### Results for crystals of space group I-4m2: net spin moment per atom, degree of spin polarisation near the Fermi level and formation energy

For 7 crystals of space group I-4m2 I computed the net spin moment per atom, degree of spin polarisation near the Fermi level and formation energy with PBEsol in VASP. The table gives the results.

```
crystal	net moment per atom (μB)	degree of spin polarisation (%)	formation energy (eV/atom)
FeCoB2	0.37	43	-0.4486
PrGa3Pt	0.44	73	-0.7000
ErCoAgB2	0.53	65	-0.0678
ErCoAuB2	0.53	63	-0.2684
ErCoCuB2	0.55	64	-0.2692
V2GeTe4	0.57	95	-0.0447
Er2H2C	1.16	96	-0.1162
```

As a tendency, I see a larger net spin moment per atom in the crystals whose degree of spin polarisation near the Fermi level is higher. Compared with ErCoCuB2, PrGa3Pt has a higher degree of spin polarisation near the Fermi level (73 % against 64 %) and still a net spin moment per atom that is smaller (0.44 μB against 0.55 μB). The mean net spin moment per atom is 0.69 μB for the 4 crystals that contain erbium and 0.46 μB for the remaining ones. V2GeTe4 and Er2H2C are almost equal in degree of spin polarisation near the Fermi level, at 95 % and 96 %. Their net spin moments per atom, 0.57 μB and 1.16 μB, are clearly apart. The largest net spin moment per atom I found is that of Er2H2C (1.16 μB). The smallest net spin moment per atom is that of FeCoB2 (0.37 μB). The calculations say nothing about whether each of these crystals can actually be made. Some are known only on paper.